The table lists 12 films with (001) faces with their density of states near the Fermi level and work function. We calculated these values with LDA, using GPAW. All structures had been relaxed with PBE before these calculations.

| crystal | crystal structure | film | DOS within 0.2 eV of the Fermi level (states/eV per atom) | work function (eV) |
|---|---|---|---|---|
| Nb(001) | – | 12 Å, Nb at the surface | 1.315 | 3.85 |
| Ta2NbSi3Ge3(001) | C2 | 13.4 Å | 0.657 | 4.58 |
| WSi2(001) | I4/mmm | 7.9 Å | 0.602 | 4.64 |
| AlNi(001) | – | 10 Å, Al at the surface | 0.582 | 3.99 |
| NaIn(001) | Fd-3m | 9.3 Å | 0.542 | 3.19 |
| VB(001) | Cmcm | 10.4 Å | 0.481 | 4.32 |
| Nb3CN2(001) | Immm | 9.5 Å | 0.476 | 3.83 |
| InAuSn(001) | C2/m | 11.6 Å | 0.454 | 4.37 |
| TaNb2C3(001) | I4/mmm | 6.7 Å | 0.398 | 3.87 |
| PdTeSe(001) | C2/m | 17.3 Å | 0.359 | 5.00 |
| NbC(001) | rock salt | 13.4 Å | 0.346 | 4.07 |
| Hf2TiCN2(001) | I4/mmm | 6.9 Å | 0.308 | 2.77 |

- The density of states near the Fermi level spans from 0.308 states/eV per atom for Hf2TiCN2(001) to 1.315 states/eV per atom for Nb(001).
- Knowing the density of states near the Fermi level of a crystal here does not indicate its work function in any clear way.
- The mean density of states near the Fermi level is 0.382 states/eV per atom over the 4 crystals that contain carbon. It is 0.624 states/eV per atom over the remaining crystals.